Calculated data: density and refractive index of 6 crystals of space group P6_3/mmc. Method: PBE. Program: VASP 6.6.1.

```
crystal,density (g/cm³),long-wavelength refractive index
Hf2SN2,9.7,2.9
LiGaO2,4.0,1.9
GaCuO2,6.0,2.4
LiAlO2,2.7,1.7
CsMgCl3,2.9,1.6
CsCdBr3,4.3,1.8
```

For density, the top value is 9.7 g/cm³, for Hf2SN2. The bottom value is 2.7 g/cm³, for LiAlO2. A higher density mostly goes with a higher refractive index in this table. An example that breaks the trend is CsMgCl3, whose density of 2.9 g/cm³ is higher than the 2.7 g/cm³ of LiAlO2, but whose refractive index of 1.6 is lower than the 1.7 of LiAlO2.